**On the minimum direct gap, ionisation energy and electron affinity of films with (100) faces**

For 14 films with (100) faces we list here the minimum direct gap, ionisation energy and electron affinity, which were obtained from calculations with HSE06, carried out in VASP. All structures had first been relaxed with PBEsol, and the present calculations were carried out on these relaxed structures.

```
crystal,crystal structure,film,minimum direct gap (eV),ionisation energy (eV),electron affinity (eV)
LiBeAs(100),P4/nmm,7.5 Å,2.17,4.47,2.523
Si5Ge(100),Imm2,"5.8 Å, H-capped",2.22,5.27,3.047
Mg3TeSeS(100),Imm2,10.7 Å,2.95,6.05,3.100
Ga2PN(100),Pmn2_1,7.0 Å,2.96,6.16,3.210
SnPb2TeSe2(100),Imm2,4.4 Å,1.67,4.85,3.291
ZrTiO4(100),I-4m2,9.7 Å,4.23,7.38,3.438
Ga3SbAs2(100),I-4m2,4.1 Å,1.68,5.22,3.549
Ga3In3SbAs5(100),–,"12 Å, Sb at the surface",1.66,5.26,3.596
Ga3Sb2As(100),Imm2,8.4 Å,1.52,5.05,3.683
AlGa2Sb3(100),Imm2,8.7 Å,1.38,5.03,3.768
In2CuPS2(100),I-4m2,4.0 Å,1.89,5.71,3.824
HfTiO4(100),C2,9.7 Å,4.69,8.72,4.033
Al4BSb5(100),Imm2,8.4 Å,1.05,5.26,4.211
SnO2(100),–,"11 Å, O at the surface",2.48,8.27,6.162
```

Of the crystals listed, HfTiO4(100) has the largest minimum direct gap, 4.69 eV, and Al4BSb5(100) the smallest, at 1.05 eV. The ionisation energy broadly follows the minimum direct gap, so that crystals whose minimum direct gap is larger tend to have an ionisation energy that is higher too. The tendency does not hold everywhere. Compared with Al4BSb5(100), LiBeAs(100) has the larger minimum direct gap (2.17 eV against 1.05 eV) but an ionisation energy that is lower, 4.47 eV against 5.26 eV. The 3 crystals that contain oxygen have a mean minimum direct gap of 3.80 eV, whereas the others average 1.92 eV.